For 7 crystals of space group I4_1/amd we calculated the density of states near the Fermi level, band gap and mean nearest-neighbour distance with r2SCAN+rVV10 in VASP, and the table collects the results. The column with the mean atomic mass needs no calculation at all. You can read it off the formula.

```
crystal  DOS within 0.2 eV of the Fermi level (states/eV per atom)  mean atomic mass (u)  band gap (eV)  mean nearest-neighbour distance (Å)
Si                                                           0.330                  28.1           0.00                                2.492
NiO2                                                         0.571                  30.2           0.00                                1.829
RuO2                                                         0.617                  44.4           0.00                                1.965
Ge                                                           0.362                  72.6           0.00                                2.652
IrO2                                                         0.581                  74.7           0.00                                1.982
In                                                           0.518                 114.8           0.00                                3.053
Sn                                                           0.434                 118.7           0.00                                3.030
```

Of all the crystals here, In has the largest mean nearest-neighbour distance, at 3.053 Å, and NiO2 has the smallest, at 1.829 Å. If you sort by mean nearest-neighbour distance, the mean atomic mass tends to climb along with it. It is a tendency, not a strict rule. Not every pair fits. For Si the mean nearest-neighbour distance is 2.492 Å and for RuO2 it is 1.965 Å, so Si is ahead there. Its mean atomic mass, however, is lower: 28.1 u for Si, 44.4 u for RuO2.